**Crystals of space group R3m, calculated densities of states near the Fermi level**

This table holds calculated densities of states near the Fermi level for 13 crystals of space group R3m. The calculations used WC and were run in GPAW. Structures were taken from an earlier relaxation with PBE. Mean atomic mass comes from the chemical formula, not from the calculations.

```
crystal,mean atomic mass (u),DOS within 0.2 eV of the Fermi level (states/eV per atom)
ZnSiAsP,49.84,0.26
TiMoCN,42.46,0.40
SnGeSiC,57.86,0.05
ZnSnAsP,72.50,0.13
TiCoSi2Ge2,51.37,0.38
GaInSbP,84.32,0.16
SnPbBiSb,164.16,0.53
ZnPbAsP,94.62,0.19
ZnGeAsP,60.98,0.23
GaAuTeS,106.59,0.13
AlInSbAs,84.62,0.47
NiAgAsI,92.10,0.65
ZrCoSi2Ge2,58.60,0.30
```

For NiAgAsI the density of states near the Fermi level is 0.65 states/eV per atom, the highest value here. For SnGeSiC it is 0.05 states/eV per atom, the lowest value. No clear link between the mean atomic mass and the density of states near the Fermi level is seen here.